Below are 10 films with (100) faces. For each one the mean nearest-neighbour distance, band gap and ionisation energy were calculated with PBE, using GPAW.

```
crystal        crystal structure    film  mean nearest-neighbour distance (Å)  band gap (eV)  ionisation energy (eV)
GeTe(100)                   Pnma   6.0 Å                               2.7323           0.85                    4.20
BiSbSe3(100)                Pnma  17.4 Å                               2.7202           0.94                    5.32
In2TeS(100)               Pmn2_1   6.4 Å                               2.6332           0.45                    5.35
AlIn2As3(100)              I-4m2   8.5 Å                               2.5660           1.00                    4.99
GaB2As3(100)                Imm2   3.6 Å                               2.0823           1.39                    5.26
CaLaAlO4(100)               I4mm   5.6 Å                               2.0260           2.06                    3.97
Si3Ge2C(100)                Imm2   3.6 Å                               1.9995           0.82                    4.98
YTaO4(100)                 I-4m2   4.0 Å                               1.9683           4.36                    7.00
MgSiN2(100)               Pna2_1   8.0 Å                               1.7776           2.11                    4.79
ZnSO4(100)                   I-4  10.0 Å                               1.5647           4.29                    8.29
```

YTaO4(100) has the largest band gap in the table, 4.36 eV. The smallest band gap belongs to In2TeS(100), with 0.45 eV. Crystals with a larger band gap mostly have a smaller mean nearest-neighbour distance. The trend has exceptions. One is AlIn2As3(100). Its band gap is 1.00 eV, above the 0.82 eV of Si3Ge2C(100). But its mean nearest-neighbour distance, 2.5660 Å, is larger than the 1.9995 Å of Si3Ge2C(100). Likewise, GeTe(100) does not follow the trend when set beside In2TeS(100). It has a larger band gap (0.85 eV against 0.45 eV). Yet its mean nearest-neighbour distance is larger (2.7323 Å against 2.6332 Å).